For 19 elemental crystals, the volume per atom and density were calculated with VASP 6.6.1 at the SCAN level. The results are given in the table.

```
crystal        volume per atom (Å³)  density (g/cm³)
Si (P4_32_12)                18.133            2.572
Ta (fcc)                     18.120           16.582
Zn (fcc)                     13.883            7.820
C (P4_32_12)                  5.567            3.583
Si (diamond)                 19.957            2.337
In (I4/mmm)                  26.119            7.300
Y (hcp)                      33.244            4.441
Sc (fcc)                     24.805            3.010
Hf (hcp)                     21.500           13.786
Mo (fcc)                     15.807           10.080
S (Pm-3m)                    16.990            3.133
Ge (diamond)                 22.951            5.255
Sn (I4/mmm)                  26.848            7.342
Ti (P6/mmm)                  17.016            4.671
Mg (hcp)                     22.474            1.796
Se (Pm-3m)                   22.111            5.931
W (fcc)                      15.730           19.407
Sn (Fmmm)                    27.052            7.287
Bi (R-3m)                    35.236            9.848
```

- Of all entries, W has the highest density and Mg the lowest, with 19.407 g/cm³ and 1.796 g/cm³ respectively.
- No clear relation between the volume per atom and the density is apparent in this table.
- Densities are calculated by dividing the mean atomic mass, in u, by the volume per atom, in Å³, and multiplying the quotient by 1.6605 to obtain g/cm³.
- A pair with closely matching volumes per atom is formed by Si (P4_32_12) (18.133 Å³) and Ta (18.120 Å³). Their densities are nevertheless clearly apart, at 2.572 g/cm³ and 16.582 g/cm³.